Below are 10 films with (100) faces. For each, the table gives density of states near the Fermi level and work function, calculated with LDA in PySCF 2.15.1. The structures were relaxed beforehand with PBE, a different method.

```json
[
  {"crystal": "WSi2(100)", "crystal structure": "I4/mmm", "film": "9.7 Å", "DOS within 0.2 eV of the Fermi level (states/eV per atom)": 0.49, "work function (eV)": 5.23},
  {"crystal": "NbW2Si6(100)", "crystal structure": "C2/m", "film": "11.9 Å", "DOS within 0.2 eV of the Fermi level (states/eV per atom)": 0.33, "work function (eV)": 5.04},
  {"crystal": "PdPtSi2(100)", "crystal structure": "Pmn2_1", "film": "3.5 Å", "DOS within 0.2 eV of the Fermi level (states/eV per atom)": 0.66, "work function (eV)": 4.89},
  {"crystal": "W2Mo3(100)", "crystal structure": "C2/m", "film": "6.5 Å", "DOS within 0.2 eV of the Fermi level (states/eV per atom)": 1.09, "work function (eV)": 4.55},
  {"crystal": "SnSb(100)", "crystal structure": "P4/mmm", "film": "9.3 Å", "DOS within 0.2 eV of the Fermi level (states/eV per atom)": 0.56, "work function (eV)": 4.44},
  {"crystal": "Sn(100)", "crystal structure": "I4_1/amd", "film": "11.9 Å", "DOS within 0.2 eV of the Fermi level (states/eV per atom)": 0.50, "work function (eV)": 4.43},
  {"crystal": "AlSb(100)", "crystal structure": "I-4m2", "film": "10.9 Å", "DOS within 0.2 eV of the Fermi level (states/eV per atom)": 0.42, "work function (eV)": 4.42},
  {"crystal": "Al5Bi2Sb3(100)", "crystal structure": "–", "film": "14 Å, Bi at the surface", "DOS within 0.2 eV of the Fermi level (states/eV per atom)": 0.44, "work function (eV)": 4.36},
  {"crystal": "Al3Ag(100)", "crystal structure": "–", "film": "10 Å, Al at the surface", "DOS within 0.2 eV of the Fermi level (states/eV per atom)": 0.34, "work function (eV)": 4.28},
  {"crystal": "LaGeSn(100)", "crystal structure": "I-4m2", "film": "6.5 Å", "DOS within 0.2 eV of the Fermi level (states/eV per atom)": 0.59, "work function (eV)": 3.37}
]
```

In this table, work function and density of states near the Fermi level show no clear relation.